Calculations with PBEsol in Quantum ESPRESSO supply the density of states near the Fermi level and Fermi velocity of the 11 crystals of two elements gathered in the following table. Structural relaxation preceded these calculations and was done with PBE. Mean atomic masses are taken from the formula rather than from the calculations.

| crystal | structure | DOS within 0.2 eV of the Fermi level (states/eV per atom) | mean Fermi velocity (×10⁵ m/s) | mean atomic mass (u) |
|---|---|---|---|---|
| TiTa3 | Cmmm | 1.7 | 3.3 | 148 |
| TaPd | P4/nmm | 0.5 | 4.5 | 144 |
| Ag2Au | CdI2 type | 0.3 | 12.8 | 138 |
| TaNb2 | Fmmm | 1.5 | 4.7 | 122 |
| TiPt | Pmma | 1.0 | 3.4 | 121 |
| TaB | rock salt | 0.2 | 6.2 | 96 |
| Mn3Pt | Cu3Au type | 1.2 | 3.5 | 90 |
| RhGe | zinc blende | 0.4 | 8.1 | 88 |
| CoRh | R-3m | 1.4 | 3.5 | 81 |
| LiIn | Fd-3m | 0.2 | 6.3 | 61 |
| MoN | WC type | 0.6 | 6.2 | 55 |

As a rule, the Fermi velocity tends to be lower where the density of states near the Fermi level is higher. For TaNb2, the density of states near the Fermi level of 1.5 states/eV per atom exceeds the 1.0 states/eV per atom of TiPt, yet its Fermi velocity is higher, 4.7 ×10⁵ m/s against 3.4 ×10⁵ m/s, contrary to the trend. At the top of the range in Fermi velocity stands Ag2Au with 12.8 ×10⁵ m/s, while TiTa3, with 3.3 ×10⁵ m/s, sits at the bottom.